The table below gives the static permittivity, birefringence, formation energy and refractive index of 6 crystals of two elements, all calculated with PBEsol in VASP.

```
crystal    structure  static relative permittivity  birefringence, extraordinary less ordinary index  formation energy (eV/atom)  long-wavelength refractive index
KN3           P4/mmm                           6.4                                            0.4226                      -0.229                             1.575
RbCl       CsCl type                           7.7                                            0.0000                      -1.945                             1.659
Sc2O3            R3m                          25.6                                           -0.0622                      -3.521                             2.174
AlP      zinc blende                          10.5                                            0.0000                      -0.575                             2.884
AlP         wurtzite                          10.7                                            0.0651                      -0.572                             2.900
ScAs     zinc blende                          13.0                                            0.0000                      -0.812                             2.967
```

No crystal in the table exceeds the formation energy of KN3, which is -0.229 eV/atom, and none falls below that of Sc2O3, which is -3.521 eV/atom. On the whole, the birefringence is higher where the formation energy is higher.